Calculations with LDA in SIESTA 5.4.2 provided the mean nearest-neighbour distance, density of states near the Fermi level and minimum optical phonon frequency of 10 crystals of the Cu3Au type, which are listed in the table below.

| crystal | mean nearest-neighbour distance (Å) | DOS within 0.2 eV of the Fermi level (states/eV per atom) | min. optical phonon at Γ (cm⁻¹) |
|---|---|---|---|
| InAg3 | 2.906 | 0.281 | 105.7 |
| Au3Sn | 2.951 | 0.344 | 65.1 |
| Al3Co | 2.633 | 0.367 | 154.4 |
| YIn3 | 3.192 | 0.432 | 96.8 |
| ZrIr3 | 2.765 | 0.662 | 147.6 |
| RhRu3 | 2.654 | 0.932 | 141.5 |
| HgPt3 | 2.811 | 0.941 | 106.7 |
| AuPt3 | 2.776 | 0.986 | 118.7 |
| Ti3In | 2.879 | 1.007 | 162.9 |
| PdPt3 | 2.742 | 1.723 | 132.4 |

- For most pairs of crystals, the one with the higher minimum optical phonon frequency has the smaller mean nearest-neighbour distance.
- The trend does not hold for Ti3In and PdPt3. Although the minimum optical phonon frequency of Ti3In is higher, at 162.9 cm⁻¹ compared with 132.4 cm⁻¹, its mean nearest-neighbour distance is larger: 2.879 Å against 2.742 Å.
- The highest minimum optical phonon frequency in the table belongs to Ti3In (162.9 cm⁻¹), the lowest to Au3Sn (65.1 cm⁻¹).